# The Fermi velocity and lattice parameter a of crystals with the half-Heusler structure that contain antimony

This table collects 7 crystals with the half-Heusler structure that contain antimony together with their Fermi velocity and lattice parameter a. The values come from calculations with revTPSS, run in VASP 6.6.1.

| crystal | mean Fermi velocity (×10⁵ m/s) | a (Å) |
|---|---|---|
| NbCoSb | 2.2 | 5.9144 |
| MgNiSb | 7.0 | 6.0114 |
| MgAgSb | 7.1 | 6.4874 |
| MgPtSb | 8.3 | 6.2785 |
| MgPdSb | 8.3 | 6.2761 |
| CdAgSb | 9.1 | 6.5626 |
| ZnAgSb | 10.0 | 6.3261 |

Crystals with a larger lattice parameter a mostly have a higher Fermi velocity as well. The trend is not followed by MgAgSb and MgPtSb. The lattice parameter a of MgAgSb is larger (6.4874 Å, against 6.2785 Å for MgPtSb), while the Fermi velocity of MgAgSb, at 7.1 ×10⁵ m/s, is lower than the 8.3 ×10⁵ m/s of MgPtSb.